## Electronic permittivity and band gap of crystals that contain beryllium, calculated values

Using Quantum ESPRESSO 7.5 at the PBEsol level, I obtained the electronic permittivity and band gap of 6 crystals that contain beryllium, as listed below. All structures were first relaxed with PBE, and I used them as they were. I obtained the mean atomic mass from the formula of each crystal, not from the calculations. With PBEsol, calculated band gaps usually come out smaller than measured values.

| crystal | mean atomic mass (u) | electronic relative permittivity | band gap (eV) |
|---|---|---|---|
| ZnBeO2 (P3m1) | 26.60 | 3.921 | 2.084 |
| BeF2 (fluorite) | 15.67 | 2.565 | 6.029 |
| BeO (wurtzite) | 12.51 | 3.122 | 7.328 |
| BeF2 (P6_222) | 15.67 | 1.752 | 8.067 |
| BeF2 (P3_121) | 15.67 | 1.799 | 8.223 |
| BeF2 (rutile) | 15.67 | 2.300 | 8.551 |

- The band gap and the electronic permittivity tend to move in opposite directions: where the band gap is larger, the electronic permittivity is mostly lower.
- I note an exception in BeF2 (rutile) and BeF2 (P6_222): BeF2 (rutile) has the larger band gap (8.551 eV, against 8.067 eV for BeF2 (P6_222)), while its electronic permittivity of 2.300 is higher than the 1.752 of BeF2 (P6_222).
- The electronic permittivity ranges from 1.752 for BeF2 (P6_222) up to 3.921 for ZnBeO2.